## Minimum direct gaps across crystals of three elements

The table lists the minimum direct gaps of 10 crystals of three elements, calculated with HSE06 in the unnamed code. We relax all structures with PBE before these calculations. The mean atomic mass does not come from the calculations. It follows directly from the formula.

\begin{tabular}{lrr}
\hline
crystal & minimum direct gap (eV) & mean atomic mass (u) \\
\hline
ScIn3C3 (P6\_3/mmc) & 1.000 & 60.8 \\
ZrSO (P4/nmm) & 1.630 & 46.4 \\
Al6BiSb5 (P-4m2) & 1.659 & 81.6 \\
ZnRh2O4 (spinel) & 2.922 & 47.9 \\
AlBiO3 (cubic perovskite) & 2.934 & 56.8 \\
ScHO (Fddd) & 3.408 & 20.7 \\
HfPbO3 (P4mm) & 3.713 & 86.7 \\
Mg4Sb2O9 (P-3c1) & 4.452 & 32.3 \\
ScBiO3 (R3m) & 4.612 & 60.4 \\
LaScO3 (I4/mcm) & 4.710 & 46.4 \\
\hline
\end{tabular}

LaScO3 has the largest minimum direct gap in the table, at 4.710 eV, and ScIn3C3 the smallest, at 1.000 eV. We see no clear trend linking the minimum direct gap to the mean atomic mass in these data. ZrSO and Al6BiSb5 agree closely in minimum direct gap at 1.630 eV and 1.659 eV, but their mean atomic masses of 46.4 u and 81.6 u are clearly apart.